# Calculated work function and maximum atomic spin moment for films that contain platinum

The following data cover 8 films that contain platinum. For each, the table gives the work function and maximum atomic spin moment, calculated with PBEsol in SIESTA.

| crystal | crystal structure | film | work function (eV) | max. spin moment of an atom (μB) |
|---|---|---|---|---|
| FeCoPt(100) | Imm2 | 3.9 Å | 4.531 | 3.094 |
| CoNiPt2(110) | – | 8 Å, Ni at the surface | 5.152 | 1.893 |
| Co2Ni2PtRu(001) | – | 10 Å, Ru at the surface | 4.714 | 1.741 |
| Ni2PdPt(001) | – | 9 Å, Pt at the surface | 5.394 | 0.801 |
| Ni2Pt(110) | I4/mmm | 3.7 Å | 5.101 | 0.793 |
| FeCo2Ni2Pt(001) | – | 10 Å, Fe at the surface | 4.317 | 3.103 |
| Co3Ni2Pt(001) | – | 10 Å, Co at the surface | 4.361 | 1.943 |
| Fe2Co2NiPt(010) | Amm2 | 3.6 Å | 4.618 | 2.965 |

The largest maximum atomic spin moment in the table belongs to FeCo2Ni2Pt(001) (3.103 μB). The smallest maximum atomic spin moment belongs to Ni2Pt(110) (0.793 μB). As a rule, crystals with a larger maximum atomic spin moment have a smaller work function, though the tendency is not strict. FeCoPt(100) and Co3Ni2Pt(001) show an exception. The maximum atomic spin moment is larger for FeCoPt(100) (3.094 μB, against 1.943 μB for Co3Ni2Pt(001)), yet the work function of FeCoPt(100) is larger: 4.531 eV against 4.361 eV. A mean maximum atomic spin moment of 3.054 μB is found for the 3 crystals that contain iron, against 1.434 μB for all other crystals in the table.